## A table of change in volume per atom and maximum atomic spin moment for point defects in crystals that contain oxygen

This table collects calculated values for 9 point defects in crystals that contain oxygen. The properties shown are change in volume per atom and maximum atomic spin moment, and every value comes from PBEsol calculations in the unnamed code.

```
crystal,crystal structure,defect,change in volume (%),max. spin moment of an atom (μB)
TiO2,I4_1/amd,"As-doped, cell of 30 atoms",5.6,0.341
MgZnSi2O6,R3,"Sb-doped, cell of 40 atoms",4.6,0.134
Ba2MnFeO6,P4/mmm,8.33% F,2.0,2.832
SiO2,Ibam,"Ag-doped, cell of 54 atoms",1.4,0.150
MgAl2O4,Cmcm,"Zn-doped, cell of 70 atoms",0.7,0.233
MgZn3O4,Cm,"Mn-doped, −2.4% biaxial strain in the (11-20) plane, cell of 32 atoms",0.5,3.750
Ba3SiO5,I4/mcm,"B-doped, cell of 72 atoms",-1.1,0.082
ZnCr2Se2O2,Cm,"P-doped, cell of 28 atoms",-1.3,2.449
SiGe3O8,C2,"B-doped, cell of 48 atoms",-3.0,0.205
```

Among these crystals, the change in volume per atom is largest for As-doped TiO2, where it reaches 5.6 %. It is smallest for B-doped SiGe3O8, at -3.0 %. It is natural to ask whether the change in volume per atom and the maximum atomic spin moment are linked. For the crystals in this table, there is no clear sign that they are.